For 9 point defects in crystals that contain palladium, the table gives the maximum shift of a host atom, defect formation energy and outward shift of the neighbours as calculated with PET-OMat-S. The calculations were run in UPET 0.3.1.

<table>
<tr><th>crystal</th><th>crystal structure</th><th>defect</th><th>max. shift of a host atom (Å)</th><th>defect formation energy (eV)</th><th>mean outward shift of neighbours (Å)</th></tr>
<tr><td>LiPd2Ge</td><td>Heusler</td><td>Pd-on-Ge antisite, cell of 32 atoms</td><td>0.12</td><td>0.813</td><td>0.1</td></tr>
<tr><td>Co5Pd</td><td>Cm</td><td>Pd-on-Co antisite (site 2 of 5), cell of 36 atoms</td><td>0.09</td><td>0.178</td><td>0.1</td></tr>
<tr><td>GdPdRuSi2</td><td>I-4m2</td><td>Si-on-Pd antisite, cell of 25 atoms</td><td>0.06</td><td>1.832</td><td>0.0</td></tr>
<tr><td>NiPdSi2</td><td>Pmn2_1</td><td>Ni vacancy, cell of 31 atoms</td><td>0.15</td><td>1.845</td><td>0.0</td></tr>
<tr><td>LiGaPd2</td><td>Heusler</td><td>Pd vacancy, cell of 31 atoms</td><td>0.18</td><td>1.425</td><td>-0.1</td></tr>
<tr><td>Al3Pd2</td><td>C2/m</td><td>Al-on-Pd antisite, −1.5% biaxial strain in the (11-20) plane, cell of 30 atoms</td><td>0.20</td><td>0.225</td><td>0.0</td></tr>
<tr><td>Pd2Pt</td><td>I4/mmm</td><td>Pd vacancy, cell of 26 atoms</td><td>0.06</td><td>1.065</td><td>0.0</td></tr>
<tr><td>FePd3</td><td>Cu3Au type</td><td>Fe vacancy, cell of 31 atoms</td><td>0.01</td><td>0.912</td><td>0.0</td></tr>
<tr><td>Pd2Si</td><td>P-62m</td><td>Si vacancy (site 1 of 2), cell of 26 atoms</td><td>0.75</td><td>0.024</td><td>0.1</td></tr>
</table>

Crystals with a higher defect formation energy mostly have a smaller outward shift of the neighbours. Compare the Ni vacancy in NiPdSi2 and the Pd vacancy in LiGaPd2: the defect formation energy is higher for the Ni vacancy in NiPdSi2 (1.845 eV, against 1.425 eV), but the outward shift of the neighbours is larger (0.0 Å, against -0.1 Å). The lowest defect formation energy belongs to the Si vacancy in Pd2Si, at 0.024 eV. The highest belongs to the Ni vacancy in NiPdSi2, at 1.845 eV. The defects are neutral, and their energies are for atoms exchanged with the pure elements.